### Calculated ionisation energy and band gap of films with (100) faces

The ionisation energy and band gap of 14 films with (100) faces were computed with LDA in GPAW. The table collects the results. All structures were first relaxed with r2SCAN.

| crystal | crystal structure | film | ionisation energy (eV) | band gap (eV) |
|---|---|---|---|---|
| SiGe2(100) | C2/m | 17.8 Å, H-capped | 4.3 | 0.823 |
| Ga2O3(100) | C2/m | 17.9 Å | 7.3 | 2.146 |
| ZnSn2O3(100) | C2/m | 13.3 Å | 4.9 | 1.639 |
| SiO2(100) | P4_12_12 | 7.6 Å | 7.9 | 5.758 |
| Ga5As4P(100) | Imm2 | 4.0 Å | 5.5 | 1.615 |
| AlGa2P3(100) | C2 | 11.6 Å | 5.6 | 1.127 |
| SiGeO4(100) | P2_1 | 4.3 Å | 8.6 | 4.216 |
| Zn2AgBO4(100) | I-42m | 11.8 Å | 6.7 | 0.628 |
| BSbO4(100) | I-4 | 9.6 Å | 6.8 | 2.479 |
| Mg2SeS(100) | Pmmn | 3.8 Å | 5.7 | 1.822 |
| GeO2(100) | rutile | 4.4 Å | 8.9 | 2.627 |
| AlGa2As3(100) | Imm2 | 8.0 Å | 5.3 | 1.028 |
| ZrSO(100) | P4/nmm | 5.4 Å | 6.0 | 1.575 |
| Zn3TeSeS(100) | Imm2 | 8.1 Å | 5.6 | 1.466 |

- Of all entries, SiO2(100) has the largest band gap (5.758 eV). Zn2AgBO4(100) has the smallest (0.628 eV).
- In general, a higher ionisation energy goes with a larger band gap, with some exceptions.
- An exception is Zn2AgBO4(100). Its ionisation energy is higher than that of ZnSn2O3(100) (6.7 eV against 4.9 eV), but its band gap is smaller: 0.628 eV against 1.639 eV.
- The 3 crystals that contain silicon have a mean band gap of 3.599 eV. The others have a mean of 1.650 eV.